## A table of band gaps for crystals of space group F-43m that contain oxygen

We report the band gaps of 11 crystals of space group F-43m that contain oxygen, calculated at the PBEsol level with FLEUR. We used structures previously relaxed at the PBE level. Mean atomic masses are taken from the chemical formulas rather than from the calculations. Calculations with PBEsol typically underestimate band gaps compared with measurement. Whether each of these crystals can actually be made is not settled by such calculations, and some are known only on paper.

| crystal | band gap (eV) | mean atomic mass (u) |
|---|---|---|
| ZnCuRh4O8 | 0.000 | 47.8 |
| CaCdCo4O8 | 0.548 | 36.9 |
| CaMgRh4O8 | 0.959 | 43.1 |
| MgIn4CdO8 | 1.228 | 51.7 |
| BaHfMoO6 | 1.331 | 56.4 |
| LaTiAlSnO6 | 1.996 | 42.8 |
| SrCaZrTiO6 | 2.377 | 36.3 |
| SrZrTiPbO6 | 2.421 | 53.0 |
| SnSiO4 | 2.744 | 35.1 |
| SrTiSnPbO6 | 2.855 | 55.7 |
| TiSiO4 | 4.014 | 23.3 |

Here the mean atomic mass and the band gap appear largely unrelated. The 5 crystals that contain titanium have a mean band gap of 2.733 eV, compared with 1.135 eV for the rest.

CaCdCo4O8 and SrCaZrTiO6 are close in mean atomic mass (36.9 u, 36.3 u) yet far apart in band gap (0.548 eV, 2.377 eV). Among these crystals, TiSiO4 has the largest band gap (4.014 eV) and ZnCuRh4O8 the smallest (0.000 eV).